**Calculated volume per atom and density for a set of crystals that contain hydrogen**

For 8 crystals that contain hydrogen, the volume per atom and density listed in the table are results of calculations carried out with SevenNet at the SevenNet-0 level. Only the mean atomic mass is independent of the calculations, being determined by the formula alone.

| crystal | structure | volume per atom (Å³) | mean atomic mass (u) | density (g/cm³) |
|---|---|---|---|---|
| Li2HN | R3m | 8.627 | 7.22 | 1.39 |
| MgFePbH6 | F-43m | 8.917 | 32.60 | 6.07 |
| YAuH2O4 | Pm | 11.274 | 43.99 | 6.48 |
| Mg3CdH6F2 | Amm2 | 11.383 | 19.11 | 2.79 |
| HgSnH2O4 | Pmc2_1 | 11.496 | 48.16 | 6.96 |
| SrH2 | fluorite | 16.680 | 29.88 | 2.97 |
| K2HN | R3m | 20.563 | 23.30 | 1.88 |
| CsRbH2 | P4/mmm | 30.378 | 55.10 | 3.01 |

Li2HN has the lowest density in the table, 1.39 g/cm³, whereas that of HgSnH2O4, 6.96 g/cm³, is the highest. Taken together, the entries show the mean atomic mass growing with the density in most cases, so that a higher density mostly goes with a higher mean atomic mass.

One departure from the trend concerns YAuH2O4 and CsRbH2. Although the density of YAuH2O4 is higher, at 6.48 g/cm³ compared with 3.01 g/cm³, its mean atomic mass is lower, 43.99 u against 55.10 u. The lower density of CsRbH2 compared with YAuH2O4, despite its heavier atoms, follows from the space those atoms occupy, which amounts to 30.378 Å³ per atom against 11.274 Å³. Although the densities of SrH2 (2.97 g/cm³) and CsRbH2 (3.01 g/cm³) are almost equal, their mean atomic masses differ markedly, at 29.88 u and 55.10 u.